## Ionisation energy, electron affinity and band gap of films that contain aluminium

This table holds ionisation energy, electron affinity and band gap for 6 films that contain aluminium. The values come from WC calculations in PySCF. Structure relaxation was done separately, with PBEsol.

```
crystal	crystal structure	film	ionisation energy (eV)	electron affinity (eV)	band gap (eV)
Al2S3(0001)	R-3c	10.9 Å	7.255	6.0	1.27
Al2AsP(100)	Pmn2_1	3.9 Å	5.834	3.8	2.05
AlP(11-20)	wurtzite	5.8 Å	5.822	4.6	1.25
AlInAsP(11-20)	P3m1	8.2 Å	5.437	3.8	1.63
Al2SbP(11-20)	R3m	8.2 Å	5.240	4.4	0.84
AlCuTe2(110)	I-42d	8.5 Å	4.676	3.9	0.78
```

Al2S3(0001) has the highest ionisation energy in the table (7.255 eV), and AlCuTe2(110) has the lowest (4.676 eV). Crystals with a higher ionisation energy mostly have a larger band gap. One exception: Al2S3(0001) has a higher ionisation energy than Al2AsP(100) (7.255 eV against 5.834 eV), while its band gap is smaller (1.27 eV against 2.05 eV). For Al2AsP(100) and AlP(11-20), the ionisation energy is close (5.834 eV, 5.822 eV), while the band gap is not (2.05 eV, 1.25 eV).